## Calculated maximum shift of a host atom and outward shift of the neighbours for a set of germanium vacancies

Here are the calculated maximum shift of a host atom and outward shift of the neighbours for 16 germanium vacancies, obtained with PET-OMAD-S in UPET.

| crystal | crystal structure | defect | max. shift of a host atom (Å) | mean outward shift of neighbours (Å) |
|---|---|---|---|---|
| GeS | R3m | Ge vacancy, cell of 31 atoms | 0.105 | 0.0 |
| Pd4SiGe | P-6 | Ge vacancy (9-fold site), cell of 35 atoms | 0.151 | -0.1 |
| Ta5Ge3 | I4/mcm | Ge vacancy (9-fold site), cell of 31 atoms | 0.155 | -0.1 |
| W3Si4Ge2 | Fmm2 | Ge vacancy, cell of 26 atoms | 0.179 | 0.0 |
| NiRuSiGe | P2_1 | Ge vacancy, cell of 31 atoms | 0.193 | -0.1 |
| Ge6TeSe5 | Cm | Ge vacancy (site 3 of 4), cell of 35 atoms | 0.280 | 0.1 |
| Si3GeSnC3 | P3m1 | Ge vacancy, cell of 31 atoms | 0.444 | -0.4 |
| Si4Ge2SnC3 | P3m1 | Ge vacancy (3-fold site), cell of 29 atoms | 0.457 | -0.4 |
| GeSn | zinc blende | Ge vacancy, cell of 31 atoms | 0.464 | -0.5 |
| SiGe4Sn | Imm2 | Ge vacancy (site 2 of 4), cell of 29 atoms | 0.475 | -0.4 |
| Si9Ge | I-4 | Ge vacancy, cell of 39 atoms | 0.499 | -0.5 |
| Si3Ge2SnC2 | P3m1 | Ge vacancy (site 1 of 2), cell of 31 atoms | 0.504 | -0.4 |
| SiGe2C | R3m | Ge vacancy (4-fold site), cell of 27 atoms | 0.507 | -0.4 |
| Ge | P6_3/mmc | Ge vacancy (site 1 of 2), cell of 71 atoms | 0.583 | -0.5 |
| SiGe9 | R3m | Ge vacancy (site 5 of 9), cell of 39 atoms | 0.659 | -0.4 |
| Ge3Sn | P6_3mc | Ge vacancy (next to 3 Ge and 1 Sn), cell of 31 atoms | 2.047 | -0.5 |

- In most cases, the crystal with the larger maximum shift of a host atom has the smaller outward shift of the neighbours.
- The Ge vacancy in SiGe9 and the Ge vacancy in GeSn go against this. The maximum shift of a host atom of the Ge vacancy in SiGe9 is larger (0.659 Å against 0.464 Å), but its outward shift of the neighbours is larger (-0.4 Å against -0.5 Å).
- Likewise, the maximum shift of a host atom of the Ge vacancy in Ge6TeSe5 is larger than that of the Ge vacancy in Pd4SiGe (0.280 Å and 0.151 Å), yet its outward shift of the neighbours is larger, with 0.1 Å for the Ge vacancy in Ge6TeSe5 and -0.1 Å for the Ge vacancy in Pd4SiGe.
- For the 6 crystals that contain tin, the maximum shift of a host atom averages 0.732 Å. The remaining crystals average 0.331 Å.
- The Ge vacancy in Ge3Sn has the largest maximum shift of a host atom in the table (2.047 Å). The smallest maximum shift of a host atom belongs to the Ge vacancy in GeS (0.105 Å).